### Debye temperature, formation energy, bulk modulus and shear modulus of crystals of two elements: Calculated Values

This table covers 14 crystals of two elements. Their Debye temperature, formation energy, bulk modulus and shear modulus come from PBE+D3(BJ) calculations run in the unnamed plane-wave code.

| crystal | structure | elastic Debye temperature (K) | formation energy (eV/atom) | bulk modulus (GPa) | shear modulus (GPa) |
|---|---|---|---|---|---|
| PdRu3 | Cu3Au type | 517.4 | 0.23 | 296.0 | 173.8 |
| AgRu3 | Cu3Au type | 432.9 | 0.61 | 249.3 | 119.4 |
| FeSe2 | Pnnm | 481.2 | −0.45 | 131.3 | 100.6 |
| PtTe2 | CdI2 type | 229.2 | −0.39 | 73.0 | 41.4 |
| PtSe2 | Pa-3 | 237.1 | −0.22 | 123.7 | 36.3 |
| TaSe2 | Pa-3 | 239.1 | −0.35 | 114.0 | 34.5 |
| Ge3As4 | P-43m | 281.7 | 0.02 | 54.0 | 31.4 |
| CdSe | rock salt | 247.6 | −0.50 | 68.9 | 31.1 |
| PdBi2 | I4/mmm | 158.6 | −0.24 | 70.8 | 22.5 |
| ZrTe2 | Pa-3 | 190.6 | −0.59 | 68.8 | 20.0 |
| InSe | rock salt | 186.0 | −0.45 | 56.0 | 17.0 |
| TeSe3 | P3_121 | 186.2 | 0.01 | 28.7 | 16.1 |
| CdSe | NiAs type | 168.3 | −0.47 | 67.7 | 13.9 |
| CdSe | wurtzite | 170.3 | −0.55 | 49.9 | 13.4 |

At 296.0 GPa, the bulk modulus of PdRu3 is the highest in the set, and at 28.7 GPa, that of TeSe3 is the lowest. Where the shear modulus is higher, the bulk modulus is usually higher too. The tendency fails for Ge3As4 and ZrTe2. Although Ge3As4 has the higher shear modulus, 31.4 GPa against 20.0 GPa, its bulk modulus of 54.0 GPa is lower than the 68.8 GPa of ZrTe2.